Table of maximum gap near the Fermi level and change in volume per atom for point defects in crystals that contain tellurium

We calculated the maximum gap near the Fermi level and change in volume per atom of 11 point defects in crystals that contain tellurium with PBEsol, using GPAW 26.7.0, and list them in the following table.

```
crystal      crystal structure                                           defect  max. gap near the Fermi level (eV)  change in volume (%)
K4TeSe                    R-3m                                          14.3% I                               1.873                  2.90
GeSnTeSe                   R3m                                          14.3% I                               0.294                  3.77
Ge4SnTe4Se                  Cm                       Bi-doped, cell of 30 atoms                               0.223                 -0.68
ZnTe                    P6_422                                         8.33% Bi                               0.286                  0.54
SrLi3GaTe4               P-43m                       Hg-doped, cell of 36 atoms                               0.934                  2.24
Cd3Te2Se                  Imm2                                           10% Sb                               0.369                 -0.31
Ge6Te3SeS2                  P1                       As-doped, cell of 24 atoms                               0.294                 -0.46
Zn3CdTe2Se2               Cmm2                       Ga-doped, cell of 32 atoms                               0.527                 -0.19
Zn2TeSe                  P-4m2                                         12.5% Sb                               0.722                 -0.19
Zn4TeSeS2                 Pmm2  12.5% Cl, −3% biaxial strain in the (010) plane                               0.731                  1.99
Ge2TeS                      Cm                        C-doped, cell of 36 atoms                               0.211                 -1.53
```

GeSnTeSe with 14.3% I has the largest change in volume per atom (3.77 %) and C-doped Ge2TeS the smallest change in volume per atom (-1.53 %). Across the table, a larger change in volume per atom and a larger maximum gap near the Fermi level generally occur together. Compared with Zn2TeSe with 12.5% Sb, GeSnTeSe with 14.3% I has a larger change in volume per atom (3.77 % versus -0.19 %) and yet a smaller maximum gap near the Fermi level (0.294 eV versus 0.722 eV).